Unnamed-code calculations with HSE06 gave the maximum gap near the Fermi level, maximum shift of a host atom and outward shift of the neighbours of the 6 point defects in crystals that contain tin set out in the table.

| crystal | crystal structure | defect | max. gap near the Fermi level (eV) | max. shift of a host atom (Å) | mean outward shift of neighbours (Å) |
|---|---|---|---|---|---|
| Si4GeSnC4 | I-4 | Si vacancy, cell of 39 atoms | 1.2 | 1.925 | 0.03 |
| Sn3Pb3Te4Se2 | P-1 | Se-on-Sn antisite (site 2 of 2), cell of 36 atoms | 0.5 | 0.443 | 0.07 |
| Mg2SnPbSe4 | Pmm2 | Se vacancy (site 3 of 4), cell of 31 atoms | 0.5 | 0.368 | -0.05 |
| CdSiSnO5 | C2/c | Cd vacancy, cell of 47 atoms | 1.9 | 0.217 | 0.06 |
| CdSnO3 | R3c | Sn-on-Cd antisite, cell of 40 atoms | 1.6 | 0.143 | 0.12 |
| SiGe4SnN8 | I-4 | Si-on-Ge antisite, cell of 28 atoms | 3.2 | 0.105 | -0.09 |

Where the maximum gap near the Fermi level is larger, the maximum shift of a host atom is mostly smaller, though not in every case. It does not hold for the Si vacancy in Si4GeSnC4 against the Se vacancy in Mg2SnPbSe4: maximum gap near the Fermi level 1.2 eV against 0.5 eV, but maximum shift of a host atom 1.925 Å against 0.368 Å, so the maximum shift of a host atom of the Si vacancy in Si4GeSnC4 is larger.